Crystals of space group P2_1 that contain arsenic: calculated lattice parameter c, volume per atom and density

The following table reports calculated lattice parameter c, volume per atom and density for 13 crystals of space group P2_1 that contain arsenic, obtained with PET-OMat-S in UPET.

```
crystal      c (Å)  volume per atom (Å³)  density (g/cm³)
Ni2AsPS2    5.6313                  14.8              5.4
CoAsP       5.7958                  14.4              6.3
Co2SbAsS2   5.7219                  15.6              6.7
Ba2Al4AsP3  7.5690                  25.2              3.6
Al2GaAsN2   5.9495                  14.2              4.4
MnAlFeAs    4.7358                  13.1              6.8
CoAuAs2S2   5.9754                  17.2              7.5
MnGaFeAs    4.8248                  13.3              8.0
Fe2SbAsS2   5.9052                  15.6              6.6
Co2SbAsSe2  5.9126                  17.2              7.6
Mn2AlAs     4.8026                  13.4              6.5
Ga3AsPN     6.4322                  18.0              5.1
Ni2BiAsP2   5.8420                  16.6              7.7
```

In general, the volume per atom increases with the lattice parameter c, so that a larger lattice parameter c mostly goes along with a larger volume per atom. For Al2GaAsN2 and Co2SbAsS2 the trend is reversed: Al2GaAsN2 has the larger lattice parameter c of the two (5.9495 Å against 5.7219 Å), while its volume per atom is smaller (14.2 Å³ against 15.6 Å³). Values of the lattice parameter c span the interval between 4.7358 Å, found for MnAlFeAs, and 7.5690 Å, found for Ba2Al4AsP3. Averaged over the 3 crystals that contain manganese, the lattice parameter c is 4.7877 Å, against 6.0735 Å for the others.